Calculated mean nearest-neighbour distance and surface energy of films with (100) faces

We calculated the mean nearest-neighbour distance and surface energy of 9 films with (100) faces at the MACE-MPA-0 level with MACE. The values are listed in the table below.

| crystal | crystal structure | film | mean nearest-neighbour distance (Å) | surface energy (J/m²) |
|---|---|---|---|---|
| TiSi(100) | Pnma | 13.1 Å | 2.443 | 2.30 |
| ZrGe(100) | Pnma | 14.2 Å | 2.675 | 1.87 |
| LaNiBN(100) | P4/nmm | 7.4 Å | 1.856 | 1.37 |
| ZrPtSi2(100) | Pmn2_1 | 6.1 Å | 2.534 | 1.22 |
| AlCu(100) | C2/m | 11.3 Å | 2.570 | 1.20 |
| NiAs2(100) | Pnnm | 7.1 Å | 2.297 | 1.16 |
| FeSbAs(100) | Pmn2_1 | 6.0 Å | 2.356 | 1.09 |
| NiCu2Sn(100) | Pmn2_1 | 8.5 Å | 2.595 | 0.95 |
| AlGa2P3(100) | I-4m2 | 7.7 Å | 2.344 | 0.75 |

The values of surface energy span the interval between 0.75 J/m², for AlGa2P3(100), and 2.30 J/m², for TiSi(100). The data do not reveal any clear connection between the mean nearest-neighbour distance and the surface energy.